The table lists the elastic constant C13, elastic constant C44, elastic constant C12 and transverse speed of sound of 9 crystals that contain barium. All values were calculated with PET-OMAD-S in UPET 0.3.1.

\begin{tabular}{lrrrrr}
\hline
crystal & structure & C13 (GPa) & C44 (GPa) & C12 (GPa) & transverse speed of sound (km/s) \\
\hline
BaICl & P4/nmm & 19 & 11 & 18.5 & 1.6 \\
Ba2CuIO2 & R-3m & 26 & 11 & 35.4 & 1.6 \\
BaNaAs & P-6m2 & 9 & 9 & 36.6 & 1.7 \\
BaCu2O2 & I4\_1/amd & 57 & 10 & 41.6 & 1.8 \\
BaSrWMoO8 & I-4 & 43 & 28 & 56.7 & 2.2 \\
BaMg2Sb2 & P-3m1 & 23 & 28 & 21.3 & 2.3 \\
BaMgSi & P4/nmm & 20 & 17 & 5.0 & 2.5 \\
BaSrHf2O6 & P4/mmm & 77 & 81 & 78.1 & 3.5 \\
BaSrZr2O6 & P4/mmm & 75 & 72 & 76.0 & 3.9 \\
\hline
\end{tabular}

Crystals with a higher elastic constant C13 mostly have a higher elastic constant C12 as well. BaMg2Sb2 is an exception. Its elastic constant C13 is higher than that of BaNaAs, 23 GPa against 9 GPa. Yet its elastic constant C12 is lower, 21.3 GPa against 36.6 GPa.

Calculations of this kind do not show whether all these crystals can be made. Some exist only on paper.